Status of the lattice parameter c, elastic constant C13 and Debye temperature calculations for crystals of space group I-42m

The table below lists the lattice parameter c, elastic constant C13 and Debye temperature I have calculated so far for 7 crystals of space group I-42m, using PET-MAD-S 1.6+D3(BJ) in UPET.

```
crystal     c (Å)  C13 (GPa)  elastic Debye temperature (K)
Al2GaBN4     8.29        167                          935.0
Zn2GaCuS4   10.57         67                          344.3
AlCd2AgS4   10.87         58                          236.8
AlCd2AgSe4  11.47         48                          195.6
AlAgHg2Te4  12.51         40                          145.6
AlCd2AgTe4  12.51         39                          164.3
Li2AgPSe4   10.60         31                          207.9
```

I find the highest elastic constant C13 for Al2GaBN4, at 167 GPa, and the lowest elastic constant C13 for Li2AgPSe4, at 31 GPa. I see a general tendency for a higher elastic constant C13 to go with a higher Debye temperature. The trend does not hold for AlAgHg2Te4 and Li2AgPSe4. Although the elastic constant C13 of AlAgHg2Te4 is higher (40 GPa compared with 31 GPa), its Debye temperature of 145.6 K is lower than the 207.9 K of Li2AgPSe4.